Films that contain oxygen: calculated band gap, ionisation energy and electron affinity

This table contains 12 films that contain oxygen. Their band gap, ionisation energy and electron affinity were computed in GPAW 26.7.0 with PBEsol. Prior to these calculations, all structures were relaxed with PBE.

```
crystal          crystal structure                   film  band gap (eV)  ionisation energy (eV)  electron affinity (eV)
MgBeO2(11-20)                 P3m1                  9.1 Å           3.51                    5.43                    1.92
AlGaO3(0001)                   R-3                  8.9 Å           3.48                    6.54                    3.06
Si2SO3(100)                      –  8 Å, S at the surface           0.70                    4.18                    3.48
TiO2(001)                 P4_2/mnm                  4.5 Å           1.34                    5.46                    4.11
GaInO3(0001)                   R-3                  4.8 Å           1.24                    5.42                    4.18
HfSnO4(010)                 P2_1/m                  7.0 Å           2.77                    7.22                    4.45
CaV2O6(010)                   C2/m                  5.5 Å           2.65                    7.44                    4.79
InGaZnO4(11-20)                R3m                  8.4 Å           1.23                    6.20                    4.97
Ga2O3(100)                    C2/m                 12.1 Å           1.93                    7.09                    5.16
MgTaNbO6(100)               P4_2nm                  4.8 Å           2.88                    8.07                    5.19
Ti2SO3(100)                      –  9 Å, S at the surface           0.17                    6.30                    6.13
TiSiO4(100)                   Cmmm                  9.4 Å           0.50                    7.51                    7.01
```

A tendency is seen for the electron affinity to rise with the ionisation energy: a higher ionisation energy mostly goes with a larger electron affinity. An exception is found in CaV2O6(010) and Ti2SO3(100): the ionisation energy of CaV2O6(010) is higher (7.44 eV against 6.30 eV), yet its electron affinity is smaller (4.79 eV against 6.13 eV).